For 12 films that contain aluminium, density of states near the Fermi level and work function were calculated with HISS in the unnamed code. The table sums up what came out. The geometries were taken as relaxed with r2SCAN, a different method from the one used for these results.

| crystal | crystal structure | film | DOS within 0.2 eV of the Fermi level (states/eV per atom) | work function (eV) |
|---|---|---|---|---|
| Zn2Al7(10-10) | P-31m | 4.2 Å | 0.36 | 4.4 |
| Nb2Al3Cu(10-10) | P6_3/mmc | 13.3 Å | 0.27 | 4.2 |
| AlGa8Ni6(10-11) | R-3 | 11.1 Å | 0.31 | 4.6 |
| NbAl5Ni2(100) | I4/mmm | 5.9 Å | 0.24 | 4.6 |
| Ta6Al7(10-11) | R-3m | 13.1 Å | 0.47 | 4.0 |
| Al3Ru4Mo(100) | I4/mmm | 10.6 Å | 0.32 | 4.8 |
| AlB2(10-11) | P6/mmm | 6.1 Å | 0.18 | 4.5 |
| TiAl5Ru6(010) | Cmmm | 12.7 Å | 0.40 | 4.8 |
| Ti5AlSb2(101) | I4/mcm | 4.6 Å | 0.59 | 4.1 |
| AlWO4(010) | P2_1/c | 6.8 Å | 0.38 | 4.8 |
| Sr2AlO4(001) | I4/mmm | 12.4 Å | 0.73 | 5.1 |
| AlAg8(100) | I4/mmm | 8.5 Å | 0.27 | 4.2 |

There is no obvious pattern connecting density of states near the Fermi level with work function in the table. The work function is largest for Sr2AlO4(001), at 5.1 eV, and smallest for Ta6Al7(10-11), at 4.0 eV.